Here we have calculated the density and volume per atom for 15 crystals that contain magnesium, using PBE as the method and GPAW as the program, and collected the results in a table. The mean atomic mass is listed only for comparison, since it can be found from the formula without any calculation.

```
crystal                density (g/cm³)  volume per atom (Å³)  mean atomic mass (u)
Mg4ZrSiO8 (C2/m)                  3.70                  11.1                  24.6
MgGeN2 (Pna2_1)                   4.27                  12.1                  31.2
MgIr2Sn (Heusler)                13.62                  16.1                 131.9
MgInSn2 (Heusler)                 6.01                  26.0                  94.1
Mg3ZnSe4 (Cmmm)                   4.59                  20.5                  56.8
MgGeN2 (P2_1/c)                   4.06                  12.8                  31.2
Mg2Sn (antifluorite)              3.53                  26.2                  55.8
MgAl (R-3m)                       2.18                  19.5                  25.6
MgMnO2 (R-3m)                     4.40                  10.5                  27.8
MgH2 (rutile)                     1.43                  10.2                   8.8
Mg6BiSb3 (Cm)                     4.44                  26.9                  72.0
MgSnPb4S6 (P2/m)                  6.41                  25.2                  97.0
Mg2HgAsP (P3m1)                   5.52                  21.4                  71.0
Li2Mg3As2S (P4/mmm)               3.07                  18.2                  33.6
LiMgAs (half-Heusler)             2.95                  19.9                  35.4
```

The volume per atom and the mean atomic mass generally go up together here: where the volume per atom is larger, the mean atomic mass is usually higher too. We should not expect the rule to hold for every pair. For Mg2Sn and MgIr2Sn, the volume per atom values are 26.2 Å³ and 16.1 Å³, so Mg2Sn has the larger one, but the mean atomic mass values are 55.8 u and 131.9 u, and the mean atomic mass of Mg2Sn is lower. These results do not tell us whether all of the crystals can really be made. Some of them have so far appeared only in calculations.